The mean nearest-neighbour distance and density of states near the Fermi level of 8 crystals of space group P4/mmm were obtained from PBEsol calculations run in VASP 6.6.1, and the results are tabulated here.

```
crystal	mean nearest-neighbour distance (Å)	DOS within 0.2 eV of the Fermi level (states/eV per atom)
Cd7Si	3.05	0.350
HfNiPb5	2.95	0.629
InAuPd6	2.78	0.927
Na2AlTlCl6	2.65	0.069
Mn2Fe3Ni	2.40	1.481
BaCaCd2O4	2.31	0.111
BaGa2SnO6	2.07	0.393
SrAl2PbO6	2.04	0.566
```

The mean nearest-neighbour distance and the density of states near the Fermi level appeared unrelated across the table. Of the crystals in the table, Mn2Fe3Ni had the highest density of states near the Fermi level, at 1.481 states/eV per atom, and Na2AlTlCl6 the lowest, at 0.069 states/eV per atom.